This brief records the distance to the site's neighbours and change in volume per atom calculated for 7 nickel-doped crystals that contain tellurium. All values came from r2SCAN calculations run in the unnamed code.

| crystal | crystal structure | defect | mean distance to neighbours (Å) | change in volume (%) |
|---|---|---|---|---|
| PbTe | rock salt | Ni-doped, cell of 32 atoms | 3.169 | −0.529 |
| CoTe2 | Pnnm | Ni-doped, cell of 24 atoms | 2.617 | 0.574 |
| PdTe2 | CdI2 type | Ni-doped, cell of 27 atoms | 2.608 | −0.695 |
| ZnTe | wurtzite | Ni-doped, cell of 36 atoms | 2.567 | −0.730 |
| LiInTe2 | I-42d | Ni-doped, cell of 32 atoms | 2.561 | −1.925 |
| HgTe | zinc blende | Ni-doped, cell of 32 atoms | 2.537 | −2.437 |
| Li2ZrTeO6 | R3 | Ni-doped, cell of 40 atoms | 2.034 | 1.506 |

The distance to the site's neighbours was largest for Ni-doped PbTe, with 3.169 Å, and smallest for Ni-doped Li2ZrTeO6, with 2.034 Å. In this set, the distance to the site's neighbours did not follow the change in volume per atom in any clear way.